This data set holds 12 crystals that contain vanadium with their formation energy and mean nearest-neighbour distance, all calculated with PBEsol using VASP.

| crystal | formation energy (eV/atom) | mean nearest-neighbour distance (Å) |
|---|---|---|
| VBO3 (R-3c) | -2.394 | 1.51 |
| Ti2NbVO8 (Cmm2) | -2.868 | 1.95 |
| Nb2VB6 (R-3m) | -0.765 | 1.96 |
| La2V2O7 (Fd-3m) | -2.974 | 2.03 |
| Ta2V2CN3 (C2/m) | -1.074 | 2.09 |
| VWN2 (Pmm2) | -0.914 | 2.11 |
| EuVSO2 (P4/mmm) | -2.229 | 2.16 |
| VCoSi (P-62m) | -0.605 | 2.33 |
| VCoAs2 (Pmn2_1) | -0.394 | 2.39 |
| HfV3Si8 (Amm2) | -0.430 | 2.46 |
| VMo3Si4Ge4 (Imm2) | -0.382 | 2.60 |
| KVSe2 (C2/c) | -0.873 | 2.61 |

In most pairs of crystals, the one with the higher formation energy also had the larger mean nearest-neighbour distance. An example that did not follow was Nb2VB6 against EuVSO2. The formation energy was -0.765 eV/atom for Nb2VB6 and -2.229 eV/atom for EuVSO2, yet the mean nearest-neighbour distance of Nb2VB6 (1.96 Å) was smaller than that of EuVSO2 (2.16 Å).